Calculated change in volume per atom, density of states near the Fermi level and distance to the site's neighbours for antimony-doped crystals

Below are the change in volume per atom, density of states near the Fermi level and distance to the site's neighbours of 9 antimony-doped crystals. None of these numbers are measured. They come from r2SCAN calculations done in VASP 6.6.1.

```
crystal    crystal structure                      defect  change in volume (%)  DOS within 0.4 eV of the Fermi level (states/eV per atom)  mean distance to neighbours (Å)
IrRuO4               P-42_1m  Sb-doped, cell of 24 atoms                 1.385                                                      0.435                             2.00
LaRu2Si2              I4/mmm  Sb-doped, cell of 25 atoms                 2.359                                                      0.438                             2.57
CoSi2               fluorite  Sb-doped, cell of 24 atoms                 7.320                                                      0.209                             2.65
TaNbMo4P6                 Cm  Sb-doped, cell of 24 atoms                 2.953                                                      0.422                             2.66
TiPt6Si2                 P-6  Sb-doped, cell of 27 atoms                 3.149                                                      0.276                             2.79
MnPt3             Cu3Au type  Sb-doped, cell of 32 atoms                 1.328                                                      0.570                             2.81
Cd4TeSe3              P4/mmm  Sb-doped, cell of 32 atoms                -0.243                                                      0.269                             2.92
Nb3Ga                  Pm-3n  Sb-doped, cell of 32 atoms                 1.026                                                      1.160                             2.96
Sc5Pb3              P6_3/mcm  Sb-doped, cell of 32 atoms                -0.470                                                      0.703                             3.18
```

At the top end of the distance to the site's neighbours column sits Sb-doped Sc5Pb3 with 3.18 Å. At the bottom end sits Sb-doped IrRuO4 with 2.00 Å. The change in volume per atom and the distance to the site's neighbours broadly run in opposite directions here. A larger change in volume per atom usually means a smaller distance to the site's neighbours, though not in every case. Sb-doped TiPt6Si2 and Sb-doped IrRuO4 are a case where the trend breaks. Although Sb-doped TiPt6Si2 has the larger change in volume per atom, at 3.149 % versus 1.385 %, its distance to the site's neighbours is larger, at 2.79 Å versus 2.00 Å.